For 6 crystals that contain platinum, the table gives the volume per atom and c-axis Drude plasma energy. These are calculated values, obtained with PBEsol in Quantum ESPRESSO.

| crystal | structure | volume per atom (Å³) | c-axis Drude plasma energy (eV) |
|---|---|---|---|
| AlPt | I4_1/amd | 14.35 | 4.585 |
| Pt2Si | I4/mmm | 15.25 | 9.177 |
| Al3PtRu2 | P4/mmm | 13.44 | 4.264 |
| NiPt | R-3m | 12.98 | 6.175 |
| LiPt | WC type | 13.42 | 3.475 |
| PdPt | P4/mmm | 14.73 | 7.481 |

On the whole, the c-axis Drude plasma energy is higher where the volume per atom is larger, although this is a tendency and not a strict rule. One exception: Al3PtRu2 has a larger volume per atom than NiPt (13.44 Å³ against 12.98 Å³), while its c-axis Drude plasma energy is lower (4.264 eV against 6.175 eV). The volume per atom ranges from 12.98 Å³ for NiPt up to 15.25 Å³ for Pt2Si.